**Data for single layers: calculated net spin moment per atom, band gap and ionisation energy**

We calculated the net spin moment per atom, band gap and ionisation energy of 12 single layers with r2SCAN. The calculations were run in VASP, and the results are collected in the table below.

```
crystal   net moment per atom (μB)  band gap (eV)  ionisation energy (eV)
CuMoTeO6                      0.11          0.674                    7.74
Zn3CoBr8                      0.25          1.697                    6.97
CuBrCl                        0.33          0.584                    6.71
CrGaBr6                       0.38          2.306                    7.16
NiH2O2                        0.40          1.894                    2.85
MnBi2Te4                      0.71          1.104                    5.10
ZnCo3Br8                      0.75          1.526                    6.77
CrSBr                         1.00          0.943                    6.59
CrClO                         1.00          1.515                    6.50
CoBrCl                        1.00          1.433                    6.72
MnCl2                         1.67          2.936                    6.88
FeClO                         1.67          0.715                    7.23
```

The net spin moment per atom does not follow the ionisation energy in any clear way across the crystals listed. The highest ionisation energy in the table belongs to CuMoTeO6 (7.74 eV). The lowest ionisation energy belongs to NiH2O2 (2.85 eV).